The distance to the site's neighbours and change in volume per atom of point defects in crystals that contain tantalum

Using CP2K 2026.2 at the PBEsol level, we obtain the distance to the site's neighbours and change in volume per atom for 12 point defects in crystals that contain tantalum. The table below summarizes them.

```
crystal      crystal structure                                             defect  mean distance to neighbours (Å)  change in volume (%)
TaNb2N3                 P2_1/m                                            16.7% F                             2.47                   7.4
Ta2O5                     Cmmm                                             25% Bi                             2.10                   5.9
TaNbP2                    Imm2                                           11.1% Hf                             2.57                   0.7
TaNbAs2                   Imm2  11.1% Ti, +0.5% biaxial strain in the (001) plane                             2.59                  -0.1
TaNbSb2                   Imm2                                            11.1% W                             2.78                  -0.4
TaNb2P3                     C2                                           8.33% Mo                             2.50                  -0.5
TaPbS2                P6_3/mmc                         Sb-doped, cell of 32 atoms                             2.88                  -0.5
TaNb3Sb2As2               Pmm2                                            8.33% W                             2.74                  -0.6
TaP                     I4_1md                          V-doped, cell of 36 atoms                             2.46                  -0.8
TiTaAl6                 P4/mmm                          W-doped, cell of 32 atoms                             2.81                  -0.9
TaSiC2                    P3m1                                            12.5% V                             1.95                  -1.4
TaCo2Rh                 P4/mmm                                             25% Ni                             2.56                  -1.7
```

- Knowing the distance to the site's neighbours of a crystal in this table tells little about its change in volume per atom.
- Sb-doped TaPbS2 shows the largest distance to the site's neighbours in the table (2.88 Å), while TaSiC2 with 12.5% V shows the smallest (1.95 Å).
- The distance to the site's neighbours hardly separates TaNb2N3 with 16.7% F from TaNb2P3 with 8.33% Mo (2.47 Å against 2.50 Å), but the change in volume per atom does: 7.4 % for TaNb2N3 with 16.7% F, -0.5 % for TaNb2P3 with 8.33% Mo.